**Results for point defects in crystals that contain carbon, distance to the site's neighbours and change in volume per atom**

Calculated distance to the site's neighbours and change in volume per atom are given for 6 point defects in crystals that contain carbon. The calculations were done with GAM in VASP 6.6.1.

| crystal | crystal structure | defect | mean distance to neighbours (Å) | change in volume (%) |
|---|---|---|---|---|
| Mg2C3 | Pnnm | Ba-doped, cell of 30 atoms | 2.719 | 6.8 |
| Al6C3N2 | R-3m | B-doped, cell of 44 atoms | 2.014 | 1.1 |
| CsCuC2 | P4_2/mmc | P-doped, cell of 32 atoms | 1.622 | 1.6 |
| V2GaC | P6_3/mmc | Al-doped, cell of 32 atoms | 2.794 | -0.1 |
| TiWSi3C5 | P3m1 | N-doped, cell of 40 atoms | 1.942 | -0.6 |
| HfC | rock salt | 12.5% F | 2.422 | 1.0 |

Of all entries, the distance to the site's neighbours of Al-doped V2GaC is largest (2.794 Å). That of P-doped CsCuC2 is smallest (1.622 Å). The distance to the site's neighbours and the change in volume per atom are not related in any clear way here.